The table below gives the lattice parameter a and maximum zone-centre phonon frequency without LO shift of 6 crystals of space group P4_2/mnm that contain oxygen, calculated with PBEsol in GPAW.

```
crystal   a (Å)  max. phonon at Γ, no LO shift (cm⁻¹)
TiO2     4.5983                                796.58
SnO2     4.7617                                736.51
ZrO2     4.8418                                767.83
WO2      4.9555                                742.15
ZnO      5.5186                                569.31
CdO      6.0840                                479.04
```

Crystals with a larger lattice parameter a tend, on the whole, to have a lower maximum zone-centre phonon frequency without LO shift. This does not hold for ZrO2 and SnO2. The lattice parameter a of ZrO2 is larger, at 4.8418 Å against 4.7617 Å, but its maximum zone-centre phonon frequency without LO shift is higher, at 767.83 cm⁻¹ against 736.51 cm⁻¹. At 6.0840 Å, the lattice parameter a of CdO is the largest in the table. That of TiO2, at 4.5983 Å, is the smallest.